### Table of lattice parameter c and formation energy for crystals of space group P-6 that contain germanium

We calculated the lattice parameter c and formation energy of 10 crystals of space group P-6 that contain germanium with PBEsol, using the unnamed plane-wave code, and collected the results in the table below.

```
crystal      c (Å)  formation energy (eV/atom)
Ni6Si2Ge      2.84                     −0.5353
Ti3Co3SiGe2   3.73                     −0.7321
Fe6SiGeB      2.91                     −0.3217
Pd6SiGe2      3.46                     −0.6358
Hf3Co3SiGe2   3.83                     −0.7470
Si3Ge3N8      2.99                     −0.6792
Ge3Sn3P2N6    3.27                      0.2220
Ti3Ni3SiGe2   3.68                     −0.7702
Zr3Co3SiGe2   3.86                     −0.7725
Ge3Sn3P5N3    3.38                      0.3634
```

For the lattice parameter c, the range runs from 2.84 Å for Ni6Si2Ge up to 3.86 Å for Zr3Co3SiGe2. Broadly speaking, the crystals whose lattice parameter c is larger are the ones whose formation energy is lower. The trend does not hold for Ge3Sn3P5N3 and Ni6Si2Ge. The lattice parameter c is 3.38 Å for Ge3Sn3P5N3 and 2.84 Å for Ni6Si2Ge, while the formation energy is 0.3634 eV/atom for Ge3Sn3P5N3, which is higher than the −0.5353 eV/atom of Ni6Si2Ge. The 3 crystals that contain cobalt have a mean lattice parameter c of 3.81 Å, compared with 3.22 Å for the others. We can follow one group of the periodic table in the series Ti3Co3SiGe2 3.73 Å, Zr3Co3SiGe2 3.86 Å, Hf3Co3SiGe2 3.83 Å. The lattice parameter c shows no steady trend along it.